**Computed minimum direct gaps for a set of crystals that contain iodine**

For 11 crystals that contain iodine, the table gives the minimum direct gaps as calculated with PBE. The calculations were run in VASP. The crystal structures used here were relaxed beforehand with PBEsol. The mean atomic mass is taken from the formula of each crystal and does not come from the calculations.

| crystal | minimum direct gap (eV) | mean atomic mass (u) |
|---|---|---|
| Ca2IN (R-3m) | 2.385 | 55.27 |
| Rb5PI2 (P4/mmm) | 0.791 | 89.01 |
| BaI2 (Pnma) | 3.248 | 130.38 |
| CsRbPb2I6 (P4/mmm) | 1.270 | 139.42 |
| CaI2 (Pnnm) | 3.413 | 97.96 |
| CsSnI2Cl (Pmmm) | 1.678 | 108.17 |
| CsRbSn2I6 (P4/mmm) | 0.188 | 121.72 |
| SrLi4Se2I2 (P4/mmm) | 2.078 | 58.57 |
| Cu5AuI6 (P3m1) | 0.863 | 106.34 |
| CsRbGe2I6 (P4/mmm) | 0.362 | 112.50 |
| CsI (rock salt) | 4.032 | 129.91 |

The minimum direct gap ranges from 0.188 eV for CsRbSn2I6 to 4.032 eV for CsI. In this table, the mean atomic mass and the minimum direct gap show no clear relation to each other.